The table below lists the ionisation energy, minimum direct gap and electron affinity of 9 films that contain nitrogen, calculated with vdW-DF-cx in SIESTA. The structures used here come from an earlier relaxation with PBEsol, not with the method of the present calculations.

| crystal | crystal structure | film | ionisation energy (eV) | minimum direct gap (eV) | electron affinity (eV) |
|---|---|---|---|---|---|
| B2PN(11-20) | R3m | 7.2 Å | 5.06 | 0.80 | 4.9 |
| NbNO(010) | P2_1/c | 7.5 Å | 3.08 | 0.95 | 2.1 |
| GaBSbN(11-20) | P3m1 | 3.4 Å | 4.66 | 1.51 | 3.1 |
| Si3N4(0001) | P6_3/m | 5.8 Å | 6.14 | 2.28 | 3.9 |
| Mg2Be4P3N(010) | Cm | 7.0 Å | 4.79 | 1.63 | 3.3 |
| InN(11-20) | wurtzite | 5.3 Å | 5.14 | 0.44 | 4.7 |
| GaN(10-10) | wurtzite | 5.5 Å | 5.74 | 2.13 | 3.7 |
| ZnGeN2(010) | Pna2_1 | 12.8 Å | 5.92 | 1.74 | 4.2 |
| Ge2N2O(110) | Cmc2_1 | 14.8 Å | 6.55 | 2.15 | 4.5 |

- Crystals with a higher ionisation energy tend to have a larger minimum direct gap as well.
- One exception is InN(11-20), whose ionisation energy of 5.14 eV is higher than the 4.66 eV of GaBSbN(11-20), whilst its minimum direct gap, 0.44 eV, is smaller than 1.51 eV.
- The ionisation energy ranges from 3.08 eV for NbNO(010) to 6.55 eV for Ge2N2O(110).